Unnamed-code calculations with r2SCAN provided the change in volume per atom, distance to the site's neighbours and maximum atomic spin moment of the 9 point defects in crystals that contain silicon in the table.

```
crystal    crystal structure                                                               defect  change in volume (%)  mean distance to neighbours (Å)  max. spin moment of an atom (μB)
MoSi2                 I4/mmm                                           Mn-doped, cell of 27 atoms                  −1.3                             2.56                              1.29
SiGe             zinc blende                                           Nb-doped, cell of 54 atoms                   1.0                             2.53                              0.69
Si2GeN4                   Pm                                                             12.5% Bi                   2.3                             2.12                              0.18
Co3Si               P6_3/mmc                                           Sn-doped, cell of 24 atoms                   8.7                             2.58                              1.49
SiGeSn2O8               Cmm2                                           Nb-doped, cell of 48 atoms                   0.0                             2.04                              0.45
Ti3MoSi4                Pmmm  Fe-doped, −1.5% biaxial strain in the (010) plane, cell of 32 atoms                  −1.2                             2.69                              2.40
Ni2SiO4               spinel                                           Se-doped, cell of 28 atoms                   6.4                             2.18                              1.70
Ba3SiO5               I4/mcm                                            B-doped, cell of 72 atoms                  −1.0                             1.51                              0.08
Si3N4                   P31c                                           Au-doped, cell of 28 atoms                   3.3                             2.08                              0.38
```

A larger maximum atomic spin moment tends to accompany a larger distance to the site's neighbours, though not in every case. Although Nb-doped SiGeSn2O8 has a larger maximum atomic spin moment than Si2GeN4 with 12.5% Bi (0.45 μB and 0.18 μB), its distance to the site's neighbours of 2.04 Å is smaller than the 2.12 Å of Si2GeN4 with 12.5% Bi.